This table holds calculated minimum direct gap, volume per atom and formation energy for 18 crystals of space group R-3. The calculations used PBE and were run in GPAW 26.7.0. The atomic mass column is taken from the formula. It was not calculated.

```
crystal    minimum direct gap (eV)  volume per atom (Å³)  formation energy (eV/atom)  mean atomic mass (u)
Ba2TaBiO6                    2.578                 16.20                     -2.5098                 76.06
La2TiPbO6                    2.200                 15.39                     -2.7691                 62.89
In2O3                        1.117                 13.93                     -1.4807                 55.53
Ti2SnPbO6                    2.079                 15.88                     -2.1152                 51.76
Na2WSnO6                     2.941                 12.05                     -1.9322                 44.45
SnPbB2O6                     3.779                 12.50                     -1.9613                 44.35
NbCuO3                       1.243                 11.79                     -1.8814                 40.89
Na2SnTeO6                    1.161                 11.97                     -1.4450                 38.83
AlGaS3                       1.498                 18.21                     -0.7778                 38.58
TiZnO3                       3.074                 10.65                     -2.3617                 32.25
MoSnH2O6                     1.876                  9.06                     -1.2410                 31.27
TiMnO3                       1.417                 10.98                     -2.3734                 30.16
InCuC2O6                     0.280                 10.93                     -1.2191                 29.84
KSbP2O8                      3.193                 14.94                     -1.9407                 29.23
AlGaO3                       3.787                  9.54                     -2.3723                 28.94
MoGeH2O6                     1.717                  8.23                     -1.2093                 26.66
MgTiO3                       3.578                 10.54                     -2.9390                 24.03
MoSiH2O6                     1.587                  7.71                     -1.4641                 22.20
```

In most cases, the crystal with the higher mean atomic mass also has the larger volume per atom. In2O3 and AlGaS3 go against this tendency. In2O3 has the higher mean atomic mass of the two (55.53 u against 38.58 u). Yet its volume per atom is smaller: 13.93 Å³ against 18.21 Å³.

Averaged over the 3 crystals that contain molybdenum, the volume per atom is 8.33 Å³. Over the remaining crystals it is 13.03 Å³. KSbP2O8 and AlGaO3 have nearly the same mean atomic mass, 29.23 u and 28.94 u. Their volumes per atom differ clearly: 14.94 Å³ against 9.54 Å³. PBE usually gives volumes slightly larger than measured, and so densities slightly too low. Whether every crystal here can be made is not shown by these calculations. Some are known only on paper.